Computed defect formation energy and outward shift of the neighbours across point defects in crystals that contain silicon

For 12 point defects in crystals that contain silicon, the defect formation energy and outward shift of the neighbours were calculated with PBEsol using GPAW, and the table gives the results.

\begin{tabular}{lrrrr}
\hline
crystal & crystal structure & defect & defect formation energy (eV) & mean outward shift of neighbours (Å) \\
\hline
Si2GeSn & P-4m2 & Si-on-Sn antisite, cell of 32 atoms & -0.26 & -0.17 \\
Si3Ge4Sn & Pmm2 & Sn-on-Ge antisite (next to 2 Si and 2 Sn), cell of 32 atoms & 0.39 & 0.13 \\
TaSiC2 & R3m & Ta vacancy, cell of 27 atoms & 3.79 & 0.07 \\
Si15C & Amm2 & Si vacancy (site 5 of 11), cell of 31 atoms & 2.66 & 0.14 \\
Si2Ge5C & P3m1 & C-on-Si antisite (next to 4 Ge), cell of 32 atoms & 1.78 & -0.26 \\
Mg2Si & antifluorite & Si-on-Mg antisite, cell of 24 atoms & 1.76 & -0.12 \\
SiGe5N8 & Pm & Ge vacancy (site 3 of 5), cell of 27 atoms & 9.53 & 0.05 \\
SiGe2Sn & I-42d & Ge-on-Sn antisite, −3\% biaxial strain in the (001) plane, cell of 32 atoms & -0.09 & -0.12 \\
Zr3SiO8 & Cmmm & Zr vacancy (site 1 of 2), cell of 23 atoms & 14.99 & 0.13 \\
Si4GeC3 & P-43m & Si-on-C antisite, cell of 32 atoms & 0.41 & 0.32 \\
TaWMoSi6 & Fmm2 & Si vacancy (next to 1 Mo, 5 Si, 3 Ta and 1 W), cell of 26 atoms & 3.18 & 0.00 \\
Hf2SiGeO8 & I-4 & O vacancy (next to 1 Ge), cell of 23 atoms & 3.94 & -0.34 \\
\hline
\end{tabular}

No clear link between the defect formation energy and the outward shift of the neighbours appears in these data. For the rest of the table the mean defect formation energy is 4.67 eV, compared with 0.01 eV for the 3 crystals that contain tin. The defect formation energy ranges from −0.26 eV for the Si-on-Sn antisite in Si2GeSn to 14.99 eV for the Zr vacancy in Zr3SiO8.